Band gaps for crystals that contain strontium

Calculated values of band gaps for 8 crystals that contain strontium follow. Method: HSE06@PBE. Program: GPAW. Geometries come from an earlier relaxation with PBE. Mean atomic mass: from the formula, not computed.

| crystal | structure | mean atomic mass (u) | band gap (eV) |
|---|---|---|---|
| Sr4LiGaAs4 | Cm | 72.68 | 0.594 |
| Sr2PtTeO6 | I4/m | 59.39 | 0.419 |
| Sr2SnO4 | I4/mmm | 51.14 | 4.146 |
| SrZn2N2 | P-3m1 | 49.28 | 1.581 |
| SrLi2Ta2O7 | I4/mmm | 47.95 | 4.000 |
| BaSr2MgGe2O8 | P-3m1 | 43.58 | 5.467 |
| SrF2 | rutile | 41.87 | 8.383 |
| SrAs2O6 | P-31m | 37.05 | 4.957 |

Of all entries, SrF2 shows the largest band gap (8.383 eV) and Sr2PtTeO6 the smallest band gap (0.419 eV). In most cases, the band gap is smaller where the mean atomic mass is higher. One case against the trend: for Sr4LiGaAs4 the mean atomic mass is 72.68 u and the band gap is 0.594 eV, for Sr2PtTeO6 the mean atomic mass is 59.39 u and the band gap is 0.419 eV. The higher mean atomic mass here comes with the larger band gap.